For 8 crystals of space group P4/mmm, the minimum direct gap and lattice parameter a were calculated with LDA+U using VASP, and the table gives the results.

| crystal | minimum direct gap (eV) | a (Å) |
|---|---|---|
| BaSrHf2O6 | 3.78 | 4.09 |
| BaSrZr2O6 | 3.43 | 4.13 |
| Sr2HfTiO6 | 2.77 | 5.61 |
| Ba2HfTiO6 | 2.62 | 5.72 |
| BaTi2PbO6 | 2.39 | 3.95 |
| BaSrTi2O6 | 2.36 | 3.93 |
| HfTiPb2O6 | 2.27 | 5.63 |
| BaSn2PbO6 | 2.10 | 4.07 |

- No clear link between the lattice parameter a and the minimum direct gap appears in these data.
- The lattice parameter a barely differs between BaSrHf2O6 (4.09 Å) and BaSn2PbO6 (4.07 Å), while the minimum direct gap does: 3.78 eV against 2.10 eV.
- The 4 crystals that contain hafnium have a mean lattice parameter a of 5.26 Å, the others one of 4.02 Å.
- Down the group, the lattice parameter a goes up and down: BaSrTi2O6 3.93 Å, BaSrZr2O6 4.13 Å, BaSrHf2O6 4.09 Å.